Below you will find 9 crystals that contain sodium, together with their band gap on the k-point mesh, formation energy and volume per atom. These numbers were calculated using VASP 6.6.1 and PBE+U. A gap below 0.1 eV counts as zero. The mean atomic mass is included for comparison. It follows from the formula rather than from the calculations. Calculations of this kind do not tell us whether all of these crystals can actually be made, and some exist only on paper.

```
crystal      structure  gap on the k-point mesh (eV)  mean atomic mass (u)  formation energy (eV/atom)  volume per atom (Å³)
Na4GdSn6      P6_3/mmc                           0.0                    87                      -0.317                 28.92
Na2MnSnO4       Pmn2_1                           1.1                    35                      -1.960                 15.76
Na3LuV2O8       P2_1/c                           3.7                    34                      -2.710                 14.05
Na2CoNiF7         Imma                           1.2                    27                      -2.562                 12.78
Na2Mn2B2O7          Cc                           0.8                    22                      -2.278                 12.52
NaV2NiO7          P2/c                           0.2                    27                      -1.989                 12.00
NaNbCr2O6           R3                           2.3                    32                      -2.518                 11.31
Na4Cr5O12          P-3                           0.0                    26                      -1.956                 10.92
Na5CrNi4O10       R-3m                           0.0                    28                      -1.520                 10.44
```

In most cases, a crystal whose band gap on the k-point mesh is larger has a lower formation energy. Compared with Na2Mn2B2O7, Na2MnSnO4 has the larger band gap on the k-point mesh (1.1 eV against 0.8 eV), yet its formation energy of -1.960 eV/atom is higher than the -2.278 eV/atom of Na2Mn2B2O7.